Data on surface energy, ionisation energy and electron affinity for films with (10-11) faces

The table lists the surface energy, ionisation energy and electron affinity of 11 films with (10-11) faces, calculated with PBEsol in Quantum ESPRESSO 7.5.

| crystal | crystal structure | film | surface energy (J/m²) | ionisation energy (eV) | electron affinity (eV) |
|---|---|---|---|---|---|
| TiO2(10-11) | P6_222 | 3.9 Å | 0.552 | 7.5 | 4.757 |
| AlGaO3(10-11) | R-3 | 12.1 Å | 1.975 | 7.1 | 4.387 |
| SrSb2O6(10-11) | P-31m | 7.0 Å | 0.883 | 6.7 | 4.393 |
| NaNbO3(10-11) | R-3 | 17.7 Å | 0.688 | 6.6 | 2.684 |
| CdTiO3(10-11) | R-3 | 17.4 Å | 1.080 | 6.3 | 3.499 |
| GeSb2Te2Se2(10-11) | R-3m | 10.6 Å | 0.310 | 4.5 | 4.461 |
| Ta2VN3(10-11) | P-62m | 4.8 Å | 2.571 | 4.1 | 3.996 |
| SrCd2As2(10-11) | P-3m1 | 10.2 Å | 0.442 | 3.9 | 3.323 |
| BaCd2Sb2(10-11) | P-3m1 | 7.3 Å | 0.319 | 3.8 | 3.169 |
| Li2SnN2(10-11) | P-3m1 | 10.0 Å | 1.438 | 3.0 | 2.270 |
| Li2ZrN2(10-11) | P-3m1 | 5.0 Å | 1.395 | 2.8 | 1.234 |

Among these crystals, the surface energy of Ta2VN3(10-11) is highest, at 2.571 J/m². That of GeSb2Te2Se2(10-11) is lowest, at 0.310 J/m². The data give no clear link between the surface energy and the electron affinity. Crystals that contain nitrogen, 3 in number, average 1.801 J/m² in surface energy, while the rest average 0.781 J/m².